### Electron affinity, band gap and ionisation energy for a set of films that contain hafnium

Here are calculated values for 11 films that contain hafnium, covering electron affinity, band gap and ionisation energy, obtained with PBE using Quantum ESPRESSO.

| crystal | crystal structure | film | electron affinity (eV) | band gap (eV) | ionisation energy (eV) |
|---|---|---|---|---|---|
| ZrHfO4(100) | I-4m2 | 8.1 Å | 2.7 | 4.0 | 6.71 |
| HfO2(001) | I4_1/amd | 13.2 Å | 2.3 | 3.6 | 5.90 |
| HfAl2CdO6(11-20) | P-3m1 | 3.4 Å | 3.6 | 2.8 | 6.48 |
| Ba2HfO4(001) | I4/mmm | 20.4 Å | 0.9 | 2.8 | 3.71 |
| HfTiO4(100) | C2/m | 5.1 Å | 3.3 | 2.7 | 5.99 |
| HfNF(100) | Pmn2_1 | 6.6 Å | 2.7 | 2.1 | 4.88 |
| Hf2SO3(100) | – | 10 Å, S at the surface | 4.5 | 2.1 | 6.61 |
| Hf2SN2(11-20) | P6_3/mmc | 7.2 Å | 4.4 | 1.9 | 6.23 |
| Hf2Sn3O10(110) | – | 7 Å, Hf at the surface | 4.3 | 1.7 | 6.03 |
| Zr2HfTiO8(010) | Cmmm | 10.3 Å | 5.3 | 1.5 | 6.80 |
| HfAlN2F(11-20) | P-6m2 | 8.3 Å | 3.5 | 0.5 | 3.96 |

As a rough rule in this table, the electron affinity is smaller for crystals whose band gap is larger, although not every pair follows it. The trend breaks for Hf2SO3(100) relative to HfAlN2F(11-20), where a larger band gap (2.1 eV rather than 0.5 eV) comes with an electron affinity that is larger, namely 4.5 eV rather than 3.5 eV.